The numbers below are calculated, not measured: transverse speed of sound, density of states at the Fermi level and lattice parameter a for 7 crystals of the Cu3Au type, obtained with PBEsol in GPAW.

| crystal | transverse speed of sound (km/s) | DOS at the Fermi level (states/eV per atom) | a (Å) |
|---|---|---|---|
| Pt3Pb | 1.6 | 0.305 | 4.07 |
| Ti3Ag | 1.8 | 2.206 | 4.03 |
| Ti3Au | 1.8 | 1.730 | 4.02 |
| Pt3Sn | 2.0 | 0.310 | 4.01 |
| InPt3 | 2.0 | 0.810 | 3.99 |
| GaPt3 | 2.2 | 0.683 | 3.89 |
| FeCo3 | 3.3 | 1.049 | 3.50 |

On the whole, transverse speed of sound and lattice parameter a move in opposite directions here. Where the transverse speed of sound is higher, the lattice parameter a is usually smaller. The highest transverse speed of sound in the table belongs to FeCo3 (3.3 km/s). The lowest belongs to Pt3Pb (1.6 km/s).